**The volume per atom, density and formation energy of crystals that contain mercury**

The table below gives the volume per atom, density and formation energy of 10 crystals that contain mercury, calculated with PET-OMAD-S in UPET.

| crystal | structure | volume per atom (Å³) | density (g/cm³) | formation energy (eV/atom) |
|---|---|---|---|---|
| LiHg | CsCl type | 17.203 | 10.02 | -0.429 |
| BeHgS2 | P-4m2 | 19.002 | 5.98 | -0.579 |
| Cd4HgRh2Si | R3m | 19.167 | 9.57 | -0.053 |
| Hg2TeS | R-3m | 23.523 | 9.90 | -0.055 |
| NaHg | Cmcm | 24.560 | 7.56 | -0.245 |
| Mg2HgSe2S | Cmc2_1 | 25.744 | 4.72 | -0.902 |
| Hg5Se2S3 | Cm | 26.663 | 7.83 | -0.190 |
| Mg2Cd2HgSe4S | Pm | 26.719 | 5.11 | -0.768 |
| CaHg2Sb2 | P-3m1 | 28.088 | 8.10 | -0.335 |
| MgZn3Hg2Te6 | Cm | 30.979 | 6.20 | -0.366 |

On the whole, density and formation energy move in the same direction here. Crystals with a higher density mostly show a higher formation energy. The tendency does not hold everywhere. Take LiHg and Hg5Se2S3: LiHg has the higher density, 10.02 g/cm³ against 7.83 g/cm³, but its formation energy of -0.429 eV/atom is lower than the -0.190 eV/atom of Hg5Se2S3. The density runs from 4.72 g/cm³ for Mg2HgSe2S up to 10.02 g/cm³ for LiHg. A similar density does not mean a similar formation energy. For LiHg the values are 10.02 g/cm³ and -0.429 eV/atom, for Hg2TeS they are 9.90 g/cm³ and -0.055 eV/atom.